Calculated density and mean nearest-neighbour distance of crystals that contain oxygen

I calculated the density and mean nearest-neighbour distance of 9 crystals that contain oxygen with MACE-MPA-0, using MACE, and put the results in the table below. The mean atomic mass in the table is taken from the formula and is not a calculation result.

```
crystal            structure  density (g/cm³)  mean nearest-neighbour distance (Å)  mean atomic mass (u)
Ca4B3SbO10                Cm            3.334                                1.668                 26.36
MgAg2C2O6                R-3            4.648                                1.575                 32.73
Na2CdGeO4               Pmm2            5.089                                2.127                 36.88
InCu7O4                 P2/m            6.059                                1.900                 51.97
BaNbO3      cubic perovskite            6.460                                2.247                 55.65
ZrHf2SiO8                 P2            6.477                                1.929                 50.36
La2HfPbO6                R-3            7.558                                2.203                 75.95
LuGaO3                  R-3c            8.867                                2.016                 58.54
TaFePb2O6              Fm-3m            9.323                                2.182                 74.72
```

Crystals with a higher mean atomic mass mostly have a higher density as well, though not in every case. One case that doesn't fit is InCu7O4 compared with ZrHf2SiO8. The mean atomic mass of InCu7O4 is 51.97 u and that of ZrHf2SiO8 is 50.36 u, but the density of InCu7O4 (6.059 g/cm³) is lower than the 6.477 g/cm³ of ZrHf2SiO8. InCu7O4 has heavier atoms than ZrHf2SiO8, yet it is less dense. The reason is that each atom in InCu7O4 occupies 14.244 Å³, while in ZrHf2SiO8 it occupies 12.911 Å³.